## Maximum gap near the Fermi level, change in volume per atom and substitution energy of fluorine-doped crystals that contain oxygen

VASP 6.6.1 calculations with PBE supplied the maximum gap near the Fermi level, change in volume per atom and substitution energy of the 11 fluorine-doped crystals that contain oxygen tabulated below.

```
crystal    crystal structure                                                             defect  max. gap near the Fermi level (eV)  change in volume (%)  substitution energy (eV)
SiGeO4                C222_1                                          F-doped, cell of 24 atoms                                1.67                 6.915                      0.92
MgSiO3                   R3c                                          F-doped, cell of 40 atoms                                3.16                 4.543                      2.50
ZnBe3O4                 Amm2                                          F-doped, cell of 32 atoms                                2.85                 3.196                      1.74
MgZnO2                  R-3m                                          F-doped, cell of 28 atoms                                2.04                 3.116                      0.87
Mg2Zn3O5                 R3m                                          F-doped, cell of 30 atoms                                1.04                 2.132                      0.06
GaInCdO4                Imma                                          F-doped, cell of 28 atoms                                0.82                 1.850                     -0.42
MgZn5O6                 P3m1                                          F-doped, cell of 36 atoms                                0.81                 1.792                     -0.03
YScTa2O8                  P2                                          F-doped, cell of 24 atoms                                3.65                 0.927                      1.09
Ba2LaNbO6               C2/m                                          F-doped, cell of 30 atoms                                3.31                 0.774                      0.18
ScTa2AlO8               Imm2                                          F-doped, cell of 36 atoms                                2.74                 0.550                      0.84
Y2O3                   P-3m1  F-doped, +1% biaxial strain in the (0001) plane, cell of 30 atoms                                3.79                 0.082                      1.35
```

Between F-doped GaInCdO4, at -0.42 eV, and F-doped MgSiO3, at 2.50 eV, lie all other substitution energies of the table. Crystals with a larger maximum gap near the Fermi level tend to have a higher substitution energy as well. F-doped Ba2LaNbO6 runs against this tendency: its maximum gap near the Fermi level of 3.31 eV is larger than that of F-doped SiGeO4 (1.67 eV), yet its substitution energy, 0.18 eV, is lower than the 0.92 eV of F-doped SiGeO4.

For these energies, the defects are taken as neutral and atoms are exchanged with the pure elements.